**Band gaps across crystals that contain sulfur, computed values**

The values in the table are computed ones: the band gaps of 12 crystals that contain sulfur, from PBE runs in CP2K 2026.2. Before these calculations, the structures had already been relaxed with PBEsol. Unlike the other columns, the mean atomic mass needs no calculation. It follows from the formula.

\begin{tabular}{lrrr}
\hline
crystal & structure & mean atomic mass (u) & band gap (eV) \\
\hline
Hg5TeSe2S2 & Imm2 & 135.26 & 0.000 \\
CsRbPt3S4 & Fmm2 & 103.54 & 1.503 \\
Ta2CS & R-3m & 101.49 & 0.000 \\
Cd2PbS3 & Imm2 & 88.03 & 1.729 \\
Cd2PbS3 & Cmmm & 88.03 & 0.000 \\
BaS & rock salt & 84.70 & 2.085 \\
BaAg2S2 & P-3m1 & 83.44 & 0.967 \\
Sr4Se3S & Pm-3m & 77.43 & 2.143 \\
Ta5NbFe2S12 & P321 & 74.70 & 0.000 \\
Ba3Nb4Pb3S16 & C2/m & 73.78 & 1.545 \\
TiZnCu2S4 & I-4 & 46.07 & 0.721 \\
ZrTiS2O2 & Cmmm & 39.20 & 0.000 \\
\hline
\end{tabular}

BaS and BaAg2S2 have almost the same mean atomic mass, 84.70 u and 83.44 u, but their band gap differs clearly, 2.085 eV against 0.967 eV. Knowing the mean atomic mass of a crystal in this table tells you little about its band gap.